A look at formation energy and volume per atom in crystals of three elements

Here 8 crystals of three elements are set side by side by their formation energy and volume per atom. Every value was computed with BEEF-vdW using VASP.

| crystal | formation energy (eV/atom) | volume per atom (Å³) |
|---|---|---|
| AgPtMo6 (Pm-3) | 0.17 | 16.0 |
| CuPtMo2 (Pmm2) | −0.03 | 14.9 |
| CdGeP2 (I-42d) | −0.10 | 23.4 |
| TiPt2Mo5 (P-4m2) | −0.20 | 15.9 |
| PtRhMo2 (Pmm2) | −0.25 | 15.2 |
| HfWN2 (P-6) | −0.93 | 11.7 |
| Ca3InO (Pm-3m) | −1.43 | 23.9 |
| NbPb2O4 (I4/mmm) | −1.75 | 15.7 |

At one end of the range stands Ca3InO, whose volume per atom of 23.9 Å³ is the largest here. At the other end is HfWN2, with 11.7 Å³. The formation energy and the volume per atom show no clear connection in this table.